### Results for crystals that contain calcium: mean nearest-neighbour distance, effective hole mass and band gap

The following table holds results for 12 crystals that contain calcium, namely their mean nearest-neighbour distance, effective hole mass and band gap. These were computed with PBEsol in VASP 6.6.1.

| crystal | mean nearest-neighbour distance (Å) | hole mass (mₑ) | band gap (eV) |
|---|---|---|---|
| CaZnHgTe3 (P3m1) | 2.76 | 0.3 | 0.4 |
| CaTiSb2S6 (R3) | 2.51 | 0.5 | 0.7 |
| CaZn2CdO4 (P3m1) | 2.04 | 1.6 | 0.8 |
| SrCa2Sb2 (P-3m1) | 3.16 | 0.4 | 1.0 |
| CaIn2Te4 (I-4) | 2.85 | 1.0 | 1.0 |
| Ca4P2O (I4/mmm) | 2.51 | 0.5 | 1.1 |
| CaY4CdSe8 (F-43m) | 2.74 | 0.5 | 1.2 |
| Ca3PbTe4 (Pm-3m) | 3.18 | 0.1 | 1.2 |
| Ca4Te3S (Pm-3m) | 3.08 | 0.3 | 1.5 |
| Ca5Mg3C16 (Fmmm) | 1.62 | 1.8 | 1.7 |
| CaZrO3 (Pnma) | 2.11 | 1.5 | 2.3 |
| CaSc2ZrO6 (I-42m) | 2.11 | 1.1 | 2.7 |

In this table, a larger effective hole mass mostly goes along with a smaller mean nearest-neighbour distance. One exception is CaIn2Te4 compared with CaTiSb2S6: its effective hole mass is larger, 1.0 mₑ against 0.5 mₑ, but its mean nearest-neighbour distance of 2.85 Å is larger than the 2.51 Å of CaTiSb2S6. The largest mean nearest-neighbour distance in the table belongs to Ca3PbTe4 (3.18 Å), and the smallest to Ca5Mg3C16 (1.62 Å). Band gaps calculated with PBEsol are usually smaller than measured ones. Not every crystal considered here is necessarily one that can be made, and calculations like these do not settle the question. Some exist only on paper.